## Crystals of space group P4/nmm that contain germanium compared by density of states near the Fermi level and lattice parameter a

Values for density of states near the Fermi level and lattice parameter a of 9 crystals of space group P4/nmm that contain germanium come from AM05 calculations run in VASP 6.6.1.

```
crystal   DOS within 0.2 eV of the Fermi level (states/eV per atom)  a (Å)
BaMgGe                                                         0.11   4.64
NiPtGe                                                         0.16   3.61
NiPdGe                                                         0.17   3.58
CaZn2Ge2                                                       0.20   4.23
NbPdGe                                                         0.67   3.80
TiPdGe                                                         0.80   3.73
NiIrGe                                                         0.90   3.58
CoPdGe                                                         0.98   3.56
NiRuGe                                                         1.28   3.54
```

A higher density of states near the Fermi level usually goes with a smaller lattice parameter a. TiPdGe breaks the pattern relative to NiPdGe, with a higher density of states near the Fermi level (0.80 states/eV per atom vs 0.17 states/eV per atom) but a larger lattice parameter a (3.73 Å vs 3.58 Å). BaMgGe has the largest lattice parameter a (4.64 Å), NiRuGe the smallest (3.54 Å).